**Results for films that contain oxygen: mean nearest-neighbour distance, band gap and electron affinity**

In Quantum ESPRESSO 7.5, we ran PBE calculations on 11 films that contain oxygen. The table holds the resulting mean nearest-neighbour distance, band gap and electron affinity.

```
crystal	crystal structure	film	mean nearest-neighbour distance (Å)	band gap (eV)	electron affinity (eV)
Cs2O(11-20)	R-3m	4.3 Å	2.6552	0.76	1.3
AlBiO3(11-20)	R3c	5.4 Å	1.8965	2.45	2.6
Ba2TaBiO6(010)	C2/m	12.2 Å	2.1403	2.58	2.6
Al2O3(11-20)	R3m	6.1 Å	1.7908	3.88	2.8
ZnCdO2(11-20)	R3m	3.4 Å	1.9145	1.57	4.0
Ga2O3(0001)	R-3c	6.8 Å	1.8869	2.86	4.2
AlGaO3(100)	C2/m	10.4 Å	1.8479	2.58	4.3
TiO2(100)	C2/m	5.9 Å	1.8486	3.34	4.5
CaV2O6(110)	C2/m	6.9 Å	1.7610	2.86	4.5
GeO2(001)	Pbcn	7.3 Å	1.7992	2.06	5.3
TiSnO4(010)	Cmmm	13.4 Å	1.9785	1.79	5.5
```

The band gap and the mean nearest-neighbour distance tend to move in opposite directions in this table, although not every pair of crystals follows the pattern. Not every pair fits. Take Ga2O3(0001) (band gap 2.86 eV, mean nearest-neighbour distance 1.8869 Å) and GeO2(001) (band gap 2.06 eV, mean nearest-neighbour distance 1.7992 Å): Ga2O3(0001) has the larger band gap, yet its mean nearest-neighbour distance is larger. The 3 crystals that contain aluminium have a mean band gap of 2.97 eV, the others one of 2.23 eV. The largest band gap in the table belongs to Al2O3(11-20) and the smallest band gap to Cs2O(11-20).